Computed values for crystals of space group P6/mmm: volume per atom, density of states near the Fermi level and maximum zone-centre phonon frequency without LO shift

Using HSE06 as implemented in the unnamed plane-wave code, the volume per atom, density of states near the Fermi level and maximum zone-centre phonon frequency without LO shift were computed for 11 crystals of space group P6/mmm. The table summarizes these values. Unlike the other columns, the mean atomic mass is not calculated but is fixed by the chemical formula.

| crystal | volume per atom (Å³) | DOS within 0.2 eV of the Fermi level (states/eV per atom) | max. phonon at Γ, no LO shift (cm⁻¹) | mean atomic mass (u) |
|---|---|---|---|---|
| Ti4Al3 | 16.072 | 0.4 | 502.19 | 38.92 |
| TiCu2 | 13.226 | 0.6 | 231.20 | 58.32 |
| Nb4Al3 | 16.563 | 0.6 | 497.18 | 64.65 |
| InFe | 19.461 | 0.3 | 264.62 | 85.33 |
| FeSn | 19.326 | 0.3 | 263.05 | 87.28 |
| FeSb | 19.796 | 0.4 | 229.05 | 88.80 |
| SrGa2Ag3 | 21.362 | 0.4 | 179.21 | 91.78 |
| BaGa2 | 29.275 | 0.5 | 187.00 | 92.26 |
| SrGa2Pt3 | 18.411 | 0.2 | 238.90 | 135.38 |
| SrGa2Au3 | 20.795 | 0.4 | 180.04 | 136.33 |
| NbAu2 | 17.063 | 0.2 | 170.48 | 162.28 |

Of all the entries, NbAu2 shows the lowest maximum zone-centre phonon frequency without LO shift and Ti4Al3 the highest, with values of 170.48 cm⁻¹ and 502.19 cm⁻¹ respectively. Crystals with a higher maximum zone-centre phonon frequency without LO shift tend to have a lower mean atomic mass, although the relation is not strict. Not every pair follows this rule. With 264.62 cm⁻¹ against 231.20 cm⁻¹, InFe has a higher maximum zone-centre phonon frequency without LO shift than TiCu2, but its mean atomic mass is higher: 85.33 u compared with 58.32 u.